The calculations cover 7 point defects in crystals that contain molybdenum. They were run with PBEsol in Quantum ESPRESSO. The table collects the resulting maximum atomic spin moment, distance to the site's neighbours and density of states near the Fermi level.

```
crystal       crystal structure                      defect  max. spin moment of an atom (μB)  mean distance to neighbours (Å)  DOS within 0.4 eV of the Fermi level (states/eV per atom)
NiRuMo6                    Pm-3  Mn-doped, cell of 32 atoms                             1.818                           2.7305                                                      1.082
OsMo3                     Pm-3n  Co-doped, cell of 32 atoms                             0.471                           2.7216                                                      0.993
Mo                          bcc  Co-doped, cell of 32 atoms                             1.571                           2.7026                                                      0.714
Zr3Ta3Mo2Si4               Amm2  Mn-doped, cell of 24 atoms                             2.681                           3.0135                                                      0.636
MoN                    P6_3/mmc  Fe-doped, cell of 32 atoms                             2.882                           2.1419                                                      0.419
WMoN2                      P3m1  Mn-doped, cell of 32 atoms                             2.607                           2.2012                                                      0.394
AlMoB                      Cmcm  Mn-doped, cell of 30 atoms                             0.114                           2.2850                                                      0.310
```

The distance to the site's neighbours and the maximum atomic spin moment show no clear relation in this table. Of all crystals in the table, Fe-doped MoN has the largest maximum atomic spin moment, at 2.882 μB. The smallest maximum atomic spin moment belongs to Mn-doped AlMoB, at 0.114 μB.